Calculated formation energy, density of states near the Fermi level, volume per atom and band gap of crystals that contain tin

The calculations cover 9 crystals that contain tin. They were run with SCAN+rVV10 in VASP. The table collects the resulting formation energy, density of states near the Fermi level, volume per atom and band gap.

```
crystal	structure	formation energy (eV/atom)	DOS within 0.2 eV of the Fermi level (states/eV per atom)	volume per atom (Å³)	band gap (eV)
AuPd2Sn	P4/mmm	-0.34	0.62	16.5	0.0
AgPd2Sn	P4/mmm	-0.31	0.58	16.6	0.0
SnSe	CsCl type	-0.08	0.48	24.4	0.0
NiAuPdSn	P3m1	-0.08	0.47	17.6	0.0
InNiAuSn	P3m1	-0.28	0.44	18.9	0.0
NiAuSnSb	P3m1	-0.26	0.39	19.3	0.0
CdSnSe2	P4/mmm	-0.46	0.17	24.7	0.0
SiSnP2	I-42d	0.07	0.11	21.5	0.0
Si3Ge3SnC	P3m1	0.23	0.04	19.7	0.0
```

Look at the volume per atom and the density of states near the Fermi level side by side. Where the volume per atom is larger, the density of states near the Fermi level is mostly lower. SnSe and NiAuSnSb do not fit the tendency. SnSe has a larger volume per atom (24.4 Å³, against 19.3 Å³ for NiAuSnSb). Its density of states near the Fermi level is higher all the same (0.48 states/eV per atom, against 0.39 states/eV per atom). SnSe and CdSnSe2 have nearly the same volume per atom: 24.4 Å³ and 24.7 Å³. Their density of states near the Fermi level differs clearly: 0.48 states/eV per atom against 0.17 states/eV per atom. The volume per atom is largest for CdSnSe2 (24.7 Å³). It is smallest for AuPd2Sn (16.5 Å³). The 3 crystals that contain palladium have a mean volume per atom of 16.9 Å³. The others have a mean of 21.4 Å³.